## Calculated density, formation energy and volume per atom for crystals of space group P6_3/mmc that contain chlorine

We look at 8 crystals of space group P6_3/mmc that contain chlorine. Their density, formation energy and volume per atom were calculated with r2SCAN. The code was the unnamed code.

```
crystal    density (g/cm³)  formation energy (eV/atom)  volume per atom (Å³)
RbNiCl3              3.340                     -1.5826                 24.91
Rb3Cr2Cl9            2.970                     -1.9028                 27.14
CaClF                2.896                     -3.4484                 18.06
CsCoCl3              3.620                     -1.5882                 27.36
CsNiCl3              3.680                     -1.6197                 26.88
AgCl                 4.703                     -0.6057                 25.30
Rb3W2Cl9             4.062                     -1.5840                 27.54
Rb3Mo2Cl9            3.278                     -1.7114                 27.76
```

The highest formation energy in the table belongs to AgCl. The lowest belongs to CaClF. Crystals with a higher formation energy mostly have a higher density as well. Compare RbNiCl3 with CsNiCl3. RbNiCl3 has the higher formation energy: -1.5826 eV/atom against -1.6197 eV/atom. Its density is lower, though: 3.340 g/cm³ against 3.680 g/cm³. Now a series with one element going down a group: Rb3Cr2Cl9 -1.9028 eV/atom, Rb3Mo2Cl9 -1.7114 eV/atom, Rb3W2Cl9 -1.5840 eV/atom. The formation energy rises at each step.